Computed surface energy and mean nearest-neighbour distance for a set of films with (110) faces that contain iridium

This step of the workflow collects the surface energy and mean nearest-neighbour distance of 9 films with (110) faces that contain iridium, each calculated with SevenNet-l3i5 using SevenNet.

| crystal | crystal structure | film | surface energy (J/m²) | mean nearest-neighbour distance (Å) |
|---|---|---|---|---|
| LiBeCuIr(110) | F-43m | 7.8 Å | 1.3 | 2.37 |
| IrWO5(110) | Amm2 | 4.1 Å | 0.9 | 1.85 |
| TaMnAlIr(110) | F-43m | 8.5 Å | 1.8 | 2.54 |
| Co2AgIr(110) | Pmmm | 8.5 Å | 1.7 | 2.46 |
| IrO2(110) | I4_1/amd | 6.8 Å | 1.2 | 1.95 |
| IrRu(110) | P4/mmm | 5.7 Å | 2.7 | 2.72 |
| MgIr2Si(110) | Heusler | 6.3 Å | 1.2 | 2.55 |
| Ir(110) | fcc | 8.1 Å | 2.7 | 2.68 |
| Al2CuIr(110) | Cmme | 6.4 Å | 1.2 | 2.52 |

In this table, a higher surface energy mostly goes along with a larger mean nearest-neighbour distance. One exception is Co2AgIr(110) compared with MgIr2Si(110): its surface energy is higher, 1.7 J/m² against 1.2 J/m², but its mean nearest-neighbour distance of 2.46 Å is smaller than the 2.55 Å of MgIr2Si(110).